The following table holds the density and mean nearest-neighbour distance of 9 crystals of space group Cm that contain phosphorus. All values come from calculations with MACE-MPA-0 in MACE.

| crystal | density (g/cm³) | mean nearest-neighbour distance (Å) |
|---|---|---|
| AlB3P4 | 2.84 | 2.00 |
| Al5AsP2N2 | 3.06 | 2.07 |
| GaAlP2 | 3.15 | 2.38 |
| B5AsP2N2 | 3.70 | 1.75 |
| AlGa3AsP3 | 3.90 | 2.39 |
| Al4In3As6P | 4.36 | 2.49 |
| Ga3InAsP3 | 4.45 | 2.42 |
| Ga5AsP2N2 | 4.90 | 2.12 |
| In2AsP | 4.96 | 2.61 |

In2AsP gives the largest mean nearest-neighbour distance, 2.61 Å. At the other end, B5AsP2N2 gives 1.75 Å. The mean nearest-neighbour distance and the density tend to move together: where the mean nearest-neighbour distance is larger, the density is usually higher too.

A case that does not fit is the comparison of Al5AsP2N2 (mean nearest-neighbour distance 2.07 Å, density 3.06 g/cm³) with B5AsP2N2 (mean nearest-neighbour distance 1.75 Å, density 3.70 g/cm³), where the larger mean nearest-neighbour distance is accompanied by a lower density. Going down the group in the series B5AsP2N2 1.75 Å, Al5AsP2N2 2.07 Å, Ga5AsP2N2 2.12 Å, we see the mean nearest-neighbour distance increase step by step.